## Crystals of space group R3m, effective hole masses

Table of effective hole masses, calculated with revTPSS in VASP 6.6.1, covering 18 crystals of space group R3m. Geometries: taken from a prior relaxation with PBEsol. The mean atomic mass is not a calculated result but follows from the formula.

```
crystal      hole mass (mₑ)  mean atomic mass (u)
BaSnPCl               0.854                 80.62
SrSnPCl               0.853                 68.19
HgPbTeSe              0.723                153.59
BaMgSO                0.705                 52.42
SrMgSO                0.627                 40.00
Si7SnC8               0.595                 25.71
CaMgSO                0.591                 28.11
Mg3Zn2Se2S3           0.450                 45.78
Al3Ga2AsP4            0.325                 41.92
ZnCd3SeS3             0.312                 72.22
Al2AsP                0.299                 39.96
Zn2Cd3Se2S3           0.289                 72.21
Al5SbAs4              0.286                 55.64
Al3In2AsP4            0.273                 50.94
Cd5Se2S3              0.270                 81.62
Al5Sb2As2P            0.252                 55.92
LaInTeSe              0.231                115.08
Si7Ge                 0.211                 33.65
```

Of all entries, BaSnPCl shows the largest effective hole mass (0.854 mₑ) and Si7Ge the smallest (0.211 mₑ). The mean atomic mass does not follow the effective hole mass in any obvious way across these crystals. Split by whether they contain tin: 3 crystals do, with a mean effective hole mass of 0.767 mₑ, and the rest average 0.390 mₑ.